# Band gaps of crystals that contain lanthanum

The band gaps below are computed values. We got them with LDA in VASP, for 13 crystals that contain lanthanum. The geometries here were relaxed with r2SCAN first. These calculations used them as they were. One column doesn't come from the calculations: the mean atomic mass. You get that from the formula.

| crystal | mean atomic mass (u) | band gap (eV) |
|---|---|---|
| LaLuAl2O6 (P-3m1) | 46.4 | 3.2 |
| LaYAl2O6 (P4/mmm) | 37.8 | 3.1 |
| LaLuY2O6 (I-42m) | 58.8 | 2.8 |
| LaTa3O9 (Pnma) | 63.5 | 2.7 |
| LaCuO2 (P6_3/mmc) | 58.6 | 2.4 |
| LaCS (C2/m) | 61.0 | 1.6 |
| LaSO (Cmce) | 62.3 | 1.4 |
| LaPd2Ge2 (I4/mmm) | 99.4 | 0.0 |
| LaOs4Sb12 (Im-3) | 138.9 | 0.0 |
| LaCoO3 (R-3c) | 49.2 | 0.0 |
| La2In8Rh (P4/mmm) | 118.1 | 0.0 |
| LaNiSi2 (Cmcm) | 63.4 | 0.0 |
| LaSc (Pmma) | 91.9 | 0.0 |

Now compare the band gap with the mean atomic mass. A larger band gap mostly comes with a lower mean atomic mass. But look at LaTa3O9 and LaCoO3. LaTa3O9 has the larger band gap, 2.7 eV against 0.0 eV. Yet its mean atomic mass is higher: 63.5 u against 49.2 u.